For 6 films that contain boron we calculated the mean nearest-neighbour distance, band gap and ionisation energy with HSE06, running VASP 6.6.1, and the results are summarised below.

```
crystal       crystal structure    film  mean nearest-neighbour distance (Å)  band gap (eV)  ionisation energy (eV)
Al2BAs3(010)               Imm2  22.8 Å                               2.2186          1.297                     5.0
Mg3BN3(110)              P4/mmm   8.7 Å                               1.7403          1.606                     4.4
AlBPN(11-20)               P3m1   9.5 Å                               1.7119          2.415                     5.5
ScBN2(11-20)               P3m1   6.1 Å                               1.6078          1.939                     3.2
GaBN2(11-20)               P3m1   7.2 Å                               1.5990          3.320                     5.9
AlBN2(11-20)                R3m   4.3 Å                               1.5663          2.340                     5.5
```

The ionisation energy ranges from 3.2 eV for ScBN2(11-20) to 5.9 eV for GaBN2(11-20). Crystals with a larger band gap tend to have a higher ionisation energy as well.

Compare ScBN2(11-20) and Al2BAs3(010): 1.939 eV against 1.297 eV for the band gap, but 3.2 eV against 5.0 eV for the ionisation energy, so the ionisation energy of ScBN2(11-20) is lower despite its larger band gap. Of the crystals listed, 3 contain aluminium. Their mean ionisation energy is 5.3 eV, compared with 4.5 eV for the rest.